## Point defects in crystals that contain lithium and their calculated distance to the site's neighbours and change in volume per atom

Here we collect 18 point defects in crystals that contain lithium together with their distance to the site's neighbours and change in volume per atom. Every value was calculated with PBE, using VASP 6.6.1.

```
crystal    crystal structure                                                             defect  mean distance to neighbours (Å)  change in volume (%)
LiP5                  Pna2_1                                         Ge-doped, cell of 24 atoms                             2.42                 1.120
Li2ZrTeO6                 R3                                                             25% Pb                             2.46                10.940
LiBiO3                  R-3c                                                            16.7% N                             2.17                 2.201
Li2GaPTe              P4/mmm                                                           12.5% Si                             2.41                −0.652
LiAg3Cl4               P-43m                                                           8.33% Mg                             2.39                 0.421
Li2Se3C             P6_3/mcm                                                            16.7% B                             1.96                 0.819
LiScCoH5              P4/nmm                                         Ti-doped, cell of 32 atoms                             2.05                −2.541
LiO                 P6_3/mmc                                          F-doped, cell of 32 atoms                             1.97                 2.235
LiGdSO                P4/nmm                    25% Zn, −0.5% biaxial strain in the (001) plane                             2.58                 1.750
Li2ZnCdP2              P-4m2                                                           12.5% Sn                             2.72                 4.170
LiAg3               P6_3/mmc                                                           16.7% Cu                             2.86                −1.055
Li4AgCl5              I4/mmm                                                             20% Se                             2.80                 5.702
LiTlPd2               I4/mmm                                         Pb-doped, cell of 32 atoms                             2.88                 0.207
LiHgP                    R3m  Cu-doped, +3% biaxial strain in the (111) plane, cell of 24 atoms                             2.51                −2.068
LiRhO2                 Fd-3m                                         Cd-doped, cell of 32 atoms                             2.30                 4.921
LiAg2                  P-3m1                                         Ni-doped, cell of 27 atoms                             2.83                −1.922
Li3P                P6_3/mmc                                          S-doped, cell of 24 atoms                             2.68                −0.633
Li2InFeO4              I-4m2                                         Ti-doped, cell of 32 atoms                             2.02                 0.800
```

The change in volume per atom is largest for Li2ZrTeO6 with 25% Pb, at 10.940 %, and smallest for Ti-doped LiScCoH5, at −2.541 %. If we sort the crystals by change in volume per atom, their distance to the site's neighbours follows no clear pattern. If we take the 6 crystals that contain oxygen, their change in volume per atom averages 3.808 %. For the rest of the table the average is 0.297 %.